**Films that contain aluminium with their computed minimum direct gap, ionisation energy and electron affinity**

This entry collects 10 films that contain aluminium. For each one, the minimum direct gap, ionisation energy and electron affinity were calculated with PBEsol+D3(BJ), and the runs were done in GPAW 26.7.0. The geometries used here come from an earlier relaxation with PBEsol, not with the method that produced the tabulated values.

```
crystal           crystal structure    film  minimum direct gap (eV)  ionisation energy (eV)  electron affinity (eV)
AlAgS2(110)                   I-42d   8.0 Å                     2.15                     6.0                     4.0
Al2GaAsP2(11-20)               P3m1   7.8 Å                     1.39                     5.4                     4.2
AlN(110)                zinc blende   9.3 Å                     2.92                     5.7                     3.1
Al2In2BAs5(010)                  Cm   7.9 Å                     0.84                     5.2                     4.3
Al2PN(11-20)                    R3m   3.4 Å                     2.81                     5.9                     3.3
AlIn2SbP2(100)                 Imm2  10.5 Å                     0.99                     4.8                     4.2
AlGaSbP(11-20)                 P3m1   8.2 Å                     1.26                     5.1                     3.9
AlAs(10-10)                wurtzite  10.4 Å                     1.65                     5.3                     3.8
AlGaO3(11-20)                   R3c   4.9 Å                     2.07                     6.9                     4.8
AlGa2SbAs2(010)                Imm2  10.3 Å                     0.85                     4.8                     4.3
```

The minimum direct gap spans a range from 0.84 eV for Al2In2BAs5(010) up to 2.92 eV for AlN(110), which mark the smallest and largest values in the set. There is a general tendency for a larger minimum direct gap to go with a higher ionisation energy. Do not expect it to hold for every pair. Compare AlN(110) with AlGaO3(11-20). The minimum direct gap is 2.92 eV for AlN(110) and 2.07 eV for AlGaO3(11-20), so AlN(110) has the larger minimum direct gap. Even so, its ionisation energy is lower: 5.7 eV against 6.9 eV.